## Computed band gap, mean nearest-neighbour distance and density of crystals of space group Pmn2_1 that contain sulfur

Let's look at 12 crystals of space group Pmn2_1 that contain sulfur. We use CP2K with LDA to calculate their band gap, mean nearest-neighbour distance and density, and the table sums them up. We work out the mean atomic mass from the formula, so it isn't a result of the calculations.

| crystal | band gap (eV) | mean nearest-neighbour distance (Å) | mean atomic mass (u) | density (g/cm³) |
|---|---|---|---|---|
| CrCS | 0.0 | 1.789 | 32.0 | 5.1 |
| GaCuS2 | 0.0 | 2.364 | 49.3 | 5.4 |
| HgSO4 | 1.5 | 1.612 | 49.4 | 6.7 |
| Mg2TeS | 1.5 | 2.525 | 52.1 | 3.2 |
| AgGaS2 | 0.0 | 2.280 | 60.4 | 4.8 |
| GaInS2 | 1.2 | 2.370 | 62.2 | 5.0 |
| ZnAg2SnS4 | 0.2 | 2.353 | 66.0 | 5.1 |
| GaInSeS | 0.8 | 2.433 | 73.9 | 5.6 |
| Sb4Se3S3 | 0.8 | 2.593 | 82.0 | 5.5 |
| Sn2SeS | 0.5 | 2.672 | 87.1 | 5.9 |
| Cd2TeS | 0.3 | 2.580 | 96.1 | 5.6 |
| In2TeS | 0.5 | 2.614 | 97.3 | 6.0 |

If we compare any two crystals, the one with the larger mean nearest-neighbour distance most often has the higher mean atomic mass as well. Mg2TeS breaks this: its mean nearest-neighbour distance is 2.525 Å against 2.353 Å for ZnAg2SnS4, so it has the larger mean nearest-neighbour distance, yet its mean atomic mass of 52.1 u is lower than the 66.0 u of ZnAg2SnS4. The same thing happens with GaCuS2 and AgGaS2. Going from AgGaS2 to GaCuS2, the mean nearest-neighbour distance rises from 2.280 Å to 2.364 Å, and still the mean atomic mass of GaCuS2, at 49.3 u, is lower than the 60.4 u of AgGaS2. The band gaps we calculate with LDA are usually smaller than the measured ones.